The 6 crystals of space group R-3m in the table below are compared by their Young's modulus, elastic constant C11 and maximum zone-centre phonon frequency without LO shift, which were computed with the chgnet package at the CHGNet 0.3.0 level.

\begin{tabular}{lrrr}
\hline
crystal & Young's modulus (GPa) & C11 (GPa) & max. phonon at Γ, no LO shift (cm⁻¹) \\
\hline
Ni3Cu2SbO8 & 51.6 & 131 & 502 \\
CdNiO2 & 60.2 & 150 & 398 \\
Mn3Co2O5 & 86.4 & 165 & 358 \\
Li4Co3RuO8 & 108.4 & 190 & 568 \\
TiTaO4 & 217.3 & 352 & 564 \\
HfGeO4 & 162.1 & 371 & 639 \\
\hline
\end{tabular}

In most cases, the crystals with a higher elastic constant C11 are also the ones whose maximum zone-centre phonon frequency without LO shift is higher, so the two properties tend to rise together. One exception can be seen when comparing Mn3Co2O5 with Ni3Cu2SbO8. Although Mn3Co2O5 has the higher elastic constant C11 (165 GPa against 131 GPa), its maximum zone-centre phonon frequency without LO shift of 358 cm⁻¹ is lower than that of Ni3Cu2SbO8, which is 502 cm⁻¹.